**Table of density of states near the Fermi level and maximum atomic spin moment for crystals that contain ruthenium**

The table lists the density of states near the Fermi level and maximum atomic spin moment of 8 crystals that contain ruthenium, calculated with PBEsol in GPAW. Unlike the other columns, the mean atomic mass comes directly from the formula, not from the calculations.

| crystal | structure | DOS within 0.2 eV of the Fermi level (states/eV per atom) | max. spin moment of an atom (μB) | mean atomic mass (u) |
|---|---|---|---|---|
| CoPdPtRu | Pmmm | 1.517 | 1.59 | 115.4 |
| CoAgPtRu | Pmmm | 1.454 | 1.75 | 115.7 |
| CdNi2Ru | Heusler | 1.382 | 1.15 | 82.7 |
| MnAl2Pt4Ru | R-3m | 0.819 | 3.47 | 123.8 |
| ZrRu2N3 | I4/mmm | 0.612 | 0.50 | 55.9 |
| Co3RuSi3Ge | R3 | 0.605 | 0.28 | 54.3 |
| Ba2SrRuO6 | R-3 | 0.552 | 1.25 | 55.9 |
| BaYCuRuO5 | P4mm | 0.420 | 0.28 | 52.3 |

Of all entries, CoPdPtRu has the highest density of states near the Fermi level, 1.517 states/eV per atom, and BaYCuRuO5 the lowest, 0.420 states/eV per atom. Where the mean atomic mass is higher, the density of states near the Fermi level is usually higher too. MnAl2Pt4Ru has a higher mean atomic mass than CoPdPtRu (123.8 u against 115.4 u), yet its density of states near the Fermi level is lower: 0.819 states/eV per atom against 1.517 states/eV per atom. The mean density of states near the Fermi level is 1.263 states/eV per atom among the 3 crystals that contain platinum and 0.714 states/eV per atom among the others.